**Density of states near the Fermi level and net spin moment per atom of crystals of three elements**

The table below lists the density of states near the Fermi level and net spin moment per atom of 9 crystals of three elements, calculated with PBEsol in FLEUR MaX-R8.1.

```
crystal   structure  DOS within 0.2 eV of the Fermi level (states/eV per atom)  net moment per atom (μB)
Co2NiRh        Cmmm                                                       1.23                     1.119
GaCo4Ni3     P4/mmm                                                       1.21                     0.958
CoNiPt2          Cm                                                       1.17                     0.807
TiAgPt2      P4/mmm                                                       1.12                     0.129
FeCo3Si4         R3                                                       0.74                     0.037
CoAg2Sn       F-43m                                                       0.72                     0.209
Co3RuSi4         R3                                                       0.59                     0.105
MnFeAs        P-62m                                                       0.57                     1.403
FePdB2         Amm2                                                       0.40                     0.327
```

Start with the extremes: the net spin moment per atom is largest for MnFeAs, at 1.403 μB, and smallest for FeCo3Si4, at 0.037 μB. The net spin moment per atom does not follow the density of states near the Fermi level in any clear way here. Averaged over the 3 crystals that contain nickel, the net spin moment per atom is 0.961 μB. The remaining crystals average 0.368 μB.